Listed below are 12 crystals of space group I-4m2 that contain tellurium with their mean nearest-neighbour distance, density and formation energy, calculated in UPET at the PET-OMAD-S level. The mean atomic mass requires no calculation. It is fixed by the formula.

```
crystal      mean nearest-neighbour distance (Å)  mean atomic mass (u)  density (g/cm³)  formation energy (eV/atom)
GeBiAsTe4                                 2.9288                 123.8            6.966                      0.0275
Sc2GeTe2Se2                               2.7689                  82.2            5.344                     −0.9887
SnBiSbTe4                                 3.0469                 137.1            6.910                     −0.1017
SnSb2Te4                                  3.0243                 124.7            6.421                     −0.0686
Zn8Te4Se3S                                2.4691                  81.4            5.475                     −0.5254
MgHg4Te5                                  2.8114                 146.5            7.076                     −0.2674
Zn2HgTe2Se                                2.5894                 110.9            6.565                     −0.3656
PbSb2Te4                                  3.0287                 137.3            6.814                     −0.0642
MgHg2Te3                                  2.8033                 134.7            6.546                     −0.3559
KLiMgTe2                                  2.9920                  65.1            3.611                     −1.0157
ScGeSbTe4                                 2.9267                 107.1            6.059                     −0.3856
GeBi2Te4                                  2.9947                 143.0            7.352                     −0.0548
```

As a tendency, the crystals with the higher densities also have the higher formation energies. MgHg4Te5 and PbSb2Te4 depart from this tendency. The density of MgHg4Te5 is higher (7.076 g/cm³ against 6.814 g/cm³), but its formation energy is lower (−0.2674 eV/atom against −0.0642 eV/atom).

In the table, the formation energy of GeBiAsTe4 (0.0275 eV/atom) is the highest, and that of KLiMgTe2 (−1.0157 eV/atom) the lowest. A mean formation energy of −0.0430 eV/atom is found for the 3 crystals that contain bismuth, compared with −0.4486 eV/atom for the rest.